This table covers 10 crystals of space group Fm-3m. It shows the mean nearest-neighbour distance and minimum direct gap of each. The values were computed with PBEsol, using CP2K.

```
crystal     mean nearest-neighbour distance (Å)  minimum direct gap (eV)
Cs2InAgCl6                                 2.79                     0.66
Li2TlBiCl6                                 2.98                     1.39
K2CuBiCl6                                  2.71                     1.71
Rb2SeBr6                                   2.84                     1.77
RbLi2BiI6                                  3.39                     2.01
Cs2AgBiBr6                                 3.02                     2.09
RbNa2BiI6                                  3.39                     2.14
RbK2BiI6                                   3.40                     2.65
Ca2ZrSnO6                                  2.21                     3.48
Cs2NaAlCl6                                 2.65                     3.89
```

No clear link between the mean nearest-neighbour distance and the minimum direct gap appears in this table. The mean nearest-neighbour distance ranges from 2.21 Å to 3.40 Å. The low end is Ca2ZrSnO6. The high end is RbK2BiI6.

Some of these crystals exist only on paper. Whether all of them can be made is not shown by such calculations.